For 7 sheets that contain lithium the table gives mean nearest-neighbour distance, band gap and layer spacing, each value calculated at the PBE+D3(BJ) level with GPAW.

\begin{tabular}{lrrr}
\hline
crystal & mean nearest-neighbour distance (Å) & band gap (eV) & layer spacing (Å) \\
\hline
LiGaCl4 & 2.39 & 3.20 & 5.841 \\
Li2ReCl6 & 2.40 & 1.14 & 5.797 \\
LiBiCl4 & 2.63 & 2.85 & 5.949 \\
LiSbSe2 & 2.67 & 0.00 & 11.615 \\
LiCuBr2 & 2.49 & 2.12 & 5.327 \\
Li2Mo6P3Cl3 & 2.50 & 0.00 & 7.012 \\
LiTa2S4 & 2.47 & 0.00 & 12.163 \\
\hline
\end{tabular}

With layer spacings of 5.841 Å and 5.797 Å, LiGaCl4 and Li2ReCl6 are practically level, while their band gaps, 3.20 eV and 1.14 eV, differ clearly. On the whole, the larger the layer spacing, the smaller the band gap, as a rule rather than without fail. An exception is LiGaCl4: its layer spacing is larger than that of LiCuBr2 (5.841 Å against 5.327 Å), yet its band gap is larger (3.20 eV against 2.12 eV).